# Calculated outward shift of the neighbours and maximum shift of a host atom for point defects in crystals that contain silicon

The table lists the outward shift of the neighbours and maximum shift of a host atom of 15 point defects in crystals that contain silicon, calculated with Tersoff in LAMMPS.

| crystal | crystal structure | defect | mean outward shift of neighbours (Å) | max. shift of a host atom (Å) |
|---|---|---|---|---|
| Si5Ge3 | Cmm2 | Si vacancy (site 3 of 3), cell of 31 atoms | 0.18 | 0.238 |
| Si2Ge | P-3m1 | Ge vacancy, −1.2% biaxial strain in the (0001) plane, cell of 53 atoms | 0.06 | 0.241 |
| Si5Ge | C2/m | Si vacancy (site 3 of 5), cell of 23 atoms | 0.17 | 0.814 |
| Si13Ge | R3m | Si vacancy (site 3 of 13), cell of 41 atoms | -0.07 | 0.583 |
| SiGe2 | C2/m | Si vacancy, +0.5% biaxial strain in the (001) plane, cell of 35 atoms | 0.16 | 0.217 |
| SiC | I-4m2 | C vacancy, +1% biaxial strain in the (001) plane, cell of 31 atoms | 0.12 | 0.118 |
| SiGe3 | C2/m | Si-on-Ge antisite (site 2 of 2), +0.8% biaxial strain in the (100) plane, cell of 32 atoms | -0.03 | 0.034 |
| SiGe | P3m1 | Ge-on-Si antisite (next to 1 Ge and 3 Si), cell of 24 atoms | 0.03 | 0.036 |
| Si3Ge2 | Cm | Ge vacancy (next to 4 Si), cell of 29 atoms | 0.21 | 0.248 |
| Si3Ge7 | R3m | Ge-on-Si antisite (site 3 of 3), cell of 30 atoms | 0.03 | 0.033 |
| Si3C | Imm2 | Si vacancy (site 2 of 3), cell of 39 atoms | 0.29 | 0.366 |
| SiGe11 | Cm | Si-on-Ge antisite (site 11 of 11), cell of 24 atoms | -0.03 | 0.031 |
| Si7C | P-43m | C-on-Si antisite (next to 4 Si), cell of 32 atoms | -0.33 | 0.333 |
| SiO2 | C2 | O vacancy (site 4 of 5), cell of 35 atoms | -0.36 | 1.056 |
| Si7Ge | R3 | Si-on-Ge antisite, cell of 32 atoms | -0.04 | 0.048 |

The outward shift of the neighbours is largest for the Si vacancy in Si3C (0.29 Å) and smallest for the O vacancy in SiO2 (-0.36 Å). Sorted by maximum shift of a host atom, the crystals show no systematic order in outward shift of the neighbours.